## Computed c-axis lattice thermal conductivity at 300 K, refractive index and elastic constant C13 for crystals that contain zinc

For 7 crystals that contain zinc, we calculated c-axis lattice thermal conductivity at 300 K, refractive index and elastic constant C13 with PBEsol in the unnamed plane-wave code. The results are in the table.

<table>
<tr><th>crystal</th><th>structure</th><th>c-axis lattice thermal conductivity at 300 K (W/(m K))</th><th>long-wavelength refractive index</th><th>C13 (GPa)</th></tr>
<tr><td>MgZn4Te5</td><td>I-4m2</td><td>7.5</td><td>2.872</td><td>37.9</td></tr>
<tr><td>Mg2Zn2CdSe5</td><td>I-4m2</td><td>4.2</td><td>2.505</td><td>46.9</td></tr>
<tr><td>Zn3BeSeS3</td><td>R3m</td><td>17.5</td><td>2.486</td><td>45.4</td></tr>
<tr><td>MgZn5Se2S4</td><td>P3m1</td><td>7.8</td><td>2.472</td><td>42.0</td></tr>
<tr><td>MgZn4S5</td><td>I-4m2</td><td>12.4</td><td>2.377</td><td>61.5</td></tr>
<tr><td>Mg2Zn2CdS5</td><td>I-4m2</td><td>6.2</td><td>2.296</td><td>57.0</td></tr>
<tr><td>Mg3ZnGe2O8</td><td>R-3m</td><td>16.3</td><td>1.935</td><td>100.0</td></tr>
</table>

The refractive index and the elastic constant C13 mostly run against each other: a higher refractive index usually means a lower elastic constant C13. Not all crystals follow this. Mg2Zn2CdSe5 has a higher refractive index than MgZn5Se2S4, 2.505 against 2.472. Its elastic constant C13, 46.9 GPa, is still higher than the 42.0 GPa of MgZn5Se2S4. In refractive index, Mg3ZnGe2O8 sits at the bottom with 1.935. MgZn4Te5 sits at the top with 2.872.